The table below gives the transverse speed of sound and shear modulus of 10 crystals that contain copper, calculated with LDA in VASP.

```
crystal,structure,transverse speed of sound (km/s),shear modulus (GPa)
Cu2O,Pn-3m,0.8,5
CuAgBr2,P-4m2,1.1,7
ScInCu2,Heusler,2.6,54
ScInCu2O4,P2/m,2.7,40
AlCuSeS,R3m,2.7,31
ScInCu2O4,P-3m1,2.7,43
GaInCu2O4,P2/m,2.8,50
GaCuO2,P6_3/mmc,3.2,67
AlCuO2,P6_3/mmc,4.1,88
AlCuO2,R-3m,4.1,88
```

Taken as a whole, the table suggests that a higher transverse speed of sound usually accompanies a higher shear modulus. An exception is ScInCu2 compared with ScInCu2O4 (P2/m): although the shear modulus of ScInCu2 is higher (54 GPa against 40 GPa), its transverse speed of sound is lower (2.6 km/s against 2.7 km/s).